This table lists the transverse speed of sound, mean nearest-neighbour distance and elastic constant C11 of 6 crystals that contain aluminium. The values were calculated with r2SCAN+SOC in the unnamed code.

```json
[
  {"crystal": "Y2Al5In", "structure": "I4/mmm", "transverse speed of sound (km/s)": 3.828, "mean nearest-neighbour distance (Å)": 3.042, "C11 (GPa)": 167.35},
  {"crystal": "AlIn2Sb3", "structure": "P-3m1", "transverse speed of sound (km/s)": 1.656, "mean nearest-neighbour distance (Å)": 2.946, "C11 (GPa)": 79.39},
  {"crystal": "Al2Mo", "structure": "P6/mmm", "transverse speed of sound (km/s)": 3.735, "mean nearest-neighbour distance (Å)": 2.586, "C11 (GPa)": 264.97},
  {"crystal": "AlRu", "structure": "CsCl type", "transverse speed of sound (km/s)": 3.836, "mean nearest-neighbour distance (Å)": 2.582, "C11 (GPa)": 348.92},
  {"crystal": "Al4SbAsP2", "structure": "R3m", "transverse speed of sound (km/s)": 3.651, "mean nearest-neighbour distance (Å)": 2.423, "C11 (GPa)": 140.50},
  {"crystal": "Al4PN3", "structure": "P-43m", "transverse speed of sound (km/s)": 5.686, "mean nearest-neighbour distance (Å)": 1.992, "C11 (GPa)": 243.38}
]
```

- Among these crystals, the elastic constant C11 is highest for AlRu, with 348.92 GPa. It is lowest for AlIn2Sb3, with 79.39 GPa.
- Crystals with a higher transverse speed of sound tend to have a higher elastic constant C11 as well. This is a general trend and not a strict rule.
- Comparing Y2Al5In and Al2Mo shows an exception. The transverse speed of sound is higher for Y2Al5In (3.828 km/s) than for Al2Mo (3.735 km/s). The elastic constant C11, however, is lower for Y2Al5In (167.35 GPa) than for Al2Mo (264.97 GPa).
- In transverse speed of sound, Y2Al5In and AlRu are very close, at 3.828 km/s and 3.836 km/s. In elastic constant C11, they are far apart, at 167.35 GPa and 348.92 GPa.